**Phosphorus-doped crystals compared by change in volume per atom and distance to the site's neighbours**

The values of change in volume per atom and distance to the site's neighbours in this table are calculated, not measured. They come from PET-OMat-S runs in UPET for 12 phosphorus-doped crystals.

| crystal | crystal structure | defect | change in volume (%) | mean distance to neighbours (Å) |
|---|---|---|---|---|
| MgBi2O6 | P4_2/mnm | P-doped, cell of 36 atoms | 10.995 | 1.505 |
| VB2 | P6/mmm | P-doped, cell of 24 atoms | 4.346 | 1.872 |
| Si3GeC2 | C222_1 | P-doped, cell of 24 atoms | 4.871 | 2.258 |
| GaInN2 | P3m1 | P-doped, cell of 36 atoms | 3.413 | 2.347 |
| Si2Ge | P3m1 | P-doped, cell of 36 atoms | -0.868 | 2.358 |
| ZrSiC2 | P3m1 | P-doped, cell of 36 atoms | 2.231 | 2.371 |
| CuAgAs2Te2 | Pmn2_1 | P-doped, cell of 24 atoms | -3.006 | 2.395 |
| ZrHfN2 | P-1 | P-doped, cell of 32 atoms | 3.393 | 2.451 |
| Ta2NbC3 | Immm | P-doped, cell of 30 atoms | 3.072 | 2.454 |
| HfTa3C4 | R-3m | P-doped, +3% biaxial strain in the (111) plane, cell of 32 atoms | 1.591 | 2.454 |
| Cu2ZnSnSe4 | I-4 | P-doped, cell of 32 atoms | -1.635 | 2.461 |
| Sn2SeS3 | Imm2 | P-doped, cell of 24 atoms | -0.412 | 2.614 |

- P-doped MgBi2O6 has the largest change in volume per atom in the table, at 10.995 %. P-doped CuAgAs2Te2 has the smallest, at -3.006 %.
- Sorting by distance to the site's neighbours roughly sorts by change in volume per atom in the opposite direction. The match is not exact.
- P-doped Ta2NbC3 has a larger distance to the site's neighbours than P-doped Si2Ge, at 2.454 Å against 2.358 Å. Yet its change in volume per atom is larger, at 3.072 % against -0.868 %.
- Likewise, P-doped Sn2SeS3 has a larger distance to the site's neighbours than P-doped CuAgAs2Te2, at 2.614 Å compared with 2.395 Å. Its change in volume per atom of -0.412 % is nevertheless larger than the -3.006 % of P-doped CuAgAs2Te2.